Using r2SCAN in the unnamed code, we calculated the elastic constant C33, bulk modulus and lattice parameter c of 6 crystals of space group P6_3/mcm, and the results are listed below.

| crystal | C33 (GPa) | bulk modulus (GPa) | c (Å) |
|---|---|---|---|
| Ba3P | 34.85 | 9.83 | 8.10 |
| Ba3N | 50.50 | 12.88 | 7.03 |
| Ba3O | 35.16 | 14.56 | 6.91 |
| Th5Sn3 | 136.65 | 74.99 | 6.48 |
| Lu5Sn3 | 125.05 | 73.01 | 6.36 |
| Zr5Sn3 | 213.21 | 110.88 | 5.80 |

For bulk modulus, the extremes are Zr5Sn3 (110.88 GPa), with the highest value, and Ba3P (9.83 GPa), with the lowest value. A higher bulk modulus mostly comes with a higher elastic constant C33 in this table, though not in every case. Exceptions exist. Take Ba3O: its bulk modulus, 14.56 GPa, is higher than that of Ba3N, 12.88 GPa. Yet its elastic constant C33, 35.16 GPa, is lower than that of Ba3N, 50.50 GPa.